# Crystals of space group Cm: formation energies

Below are 15 crystals of space group Cm with their formation energies. The values come from calculations with PBE+D3(BJ), run in GPAW. Note on the mean atomic mass: it is taken from the formula. It was not calculated.

| crystal | formation energy (eV/atom) | mean atomic mass (u) |
|---|---|---|
| Bi4Te5Se | -0.18 | 155.29 |
| Hf4Te3Se5 | -1.13 | 124.30 |
| Bi4TeSe2S3 | -0.37 | 121.76 |
| Bi2As2Te3Se3 | -0.10 | 118.75 |
| Sn2Te3Se | -0.19 | 116.53 |
| In6Te3Se2S | -0.38 | 105.14 |
| Sb4Te2Se3S | -0.21 | 101.12 |
| Bi2Sb2Se3S3 | -0.37 | 99.46 |
| ReW3Se2S6 | -0.73 | 90.67 |
| VSn2Se5S | -0.45 | 79.48 |
| Nb3Se5S | -0.92 | 78.40 |
| HfTiSe2S2 | -1.38 | 74.74 |
| Zr2TiSe5S | -1.32 | 73.03 |
| Nb2PtSn2S10 | -0.71 | 62.59 |
| Ti2Br3Cl3 | -1.58 | 55.22 |

The largest value of the formation energy is -0.10 eV/atom, for Bi2As2Te3Se3. The smallest is -1.58 eV/atom, for Ti2Br3Cl3. Crystals with a higher formation energy mostly have a higher mean atomic mass. Bi2Sb2Se3S3 is an exception. Its formation energy is higher than that of Hf4Te3Se5 (-0.37 eV/atom against -1.13 eV/atom). But its mean atomic mass is lower: 99.46 u against 124.30 u. These calculations do not show whether all of these crystals can be made. Some exist only on paper.